We calculated the formation energies of 11 crystals that contain sulfur with PBEsol in GPAW and give the results in the table. Unlike the other columns, the mean atomic mass comes from the formula, not from the calculations.

| crystal | formation energy (eV/atom) | mean atomic mass (u) |
|---|---|---|
| Pd2TeSeS2 (P2_1) | −0.2855 | 81 |
| Zn2Cd2Te2SeS (Pm) | −0.4780 | 90 |
| SnPb2SeS2 (Imm2) | −0.5072 | 113 |
| CdS (NiAs type) | −0.5094 | 72 |
| Cd4HgS5 (P3m1) | −0.5563 | 81 |
| Zn6Te2SeS3 (P3m1) | −0.5951 | 69 |
| Nb2ZnCdS7 (C2) | −0.6318 | 53 |
| NaIn5S8 (F-43m) | −0.6736 | 61 |
| ScSnSbS4 (I-4m2) | −0.8290 | 59 |
| Mg3SeS2 (R3) | −1.3554 | 36 |
| YCuSO (R3m) | −1.9447 | 50 |

Crystals with a higher mean atomic mass mostly have a higher formation energy as well, though not in every case. SnPb2SeS2 and Pd2TeSeS2 go the other way. Although the mean atomic mass of SnPb2SeS2 is higher (113 u versus 81 u), its formation energy of −0.5072 eV/atom is lower than the −0.2855 eV/atom found for Pd2TeSeS2.